**Calculated band gaps of crystals that contain aluminium**

We computed the band gaps of 15 crystals that contain aluminium with MS2 in VASP. The values are listed below. We did not relax the structures again. They had already been relaxed with PBE. The mean atomic mass is given for reference. It depends only on the formula and was not computed.

```
crystal,band gap (eV),mean atomic mass (u)
AlIn3O6 (R3),1.76,46.7
VAlO4 (P6_3mc),3.57,23.7
Al4Sb3N (P-43m),0.00,60.9
Al3InP4 (R3m),1.50,40.0
ScAlBi2O6 (P4/mmm),0.79,58.6
Al12SbAs9P2 (Pm),1.62,49.2
AlCo2Ni (P-6m2),0.00,50.9
Sc4AlGaN6 (Pmmn),1.01,30.0
ScAl2Sb3 (P-6m2),0.00,77.4
Ba2TaAlSe6 (P4/mmm),0.00,95.6
AlB4N5 (R3m),3.14,14.0
Al2CoPt (P4/mmm),0.00,77.0
Sc6AlInN8 (P2/m),0.87,32.7
MnZnAlCu (P4mm),0.00,52.7
TaAlO4 (P2/c),3.79,45.3
```

In most cases, a larger band gap goes together with a lower mean atomic mass. A comparison of AlIn3O6 with Sc4AlGaN6 runs against this tendency: AlIn3O6 has a larger band gap (1.76 eV against 1.01 eV), and yet its mean atomic mass, 46.7 u, is higher than the 30.0 u of Sc4AlGaN6. For the 4 crystals that contain oxygen, the mean band gap comes to 2.48 eV. The other crystals give a mean of 0.74 eV.